# Exercise: electron affinity, minimum direct gap and ionisation energy for films that contain rubidium

Below are 7 films that contain rubidium. For each one the electron affinity, minimum direct gap and ionisation energy were calculated with LDA, using VASP. Structure relaxation was done earlier, with r2SCAN.

```
crystal         crystal structure    film  electron affinity (eV)  minimum direct gap (eV)  ionisation energy (eV)
Rb2PdCl6(111)               Fm-3m  22.8 Å                    5.68                      1.2                     6.8
RbK2Cl3(010)                 Immm   6.4 Å                    1.61                      4.7                     6.3
RbInTe2(101)               I4/mcm  11.3 Å                    3.58                      1.4                     4.9
Rb2TeCl6(111)               Fm-3m  12.2 Å                    3.83                      2.7                     6.4
RbCl(001)               rock salt   6.7 Å                    1.62                      4.6                     6.2
Rb2SnBr6(111)               Fm-3m  18.4 Å                    5.23                      1.3                     6.5
Rb2PdC2(11-20)              P-3m1  10.7 Å                    1.49                      1.3                     2.6
```

Of all the crystals, Rb2PdCl6(111) has the highest ionisation energy. It is 6.8 eV. At the other end stands Rb2PdC2(11-20), with 2.6 eV. As a rule, the electron affinity is larger in the crystals whose ionisation energy is higher. The rule is not strict. RbK2Cl3(010) has a higher ionisation energy than RbInTe2(101) (6.3 eV against 4.9 eV). Yet its electron affinity is smaller: 1.61 eV against 3.58 eV. RbK2Cl3(010) and Rb2TeCl6(111) are almost alike in ionisation energy, with 6.3 eV and 6.4 eV. In electron affinity they are clearly apart, with 1.61 eV and 3.83 eV.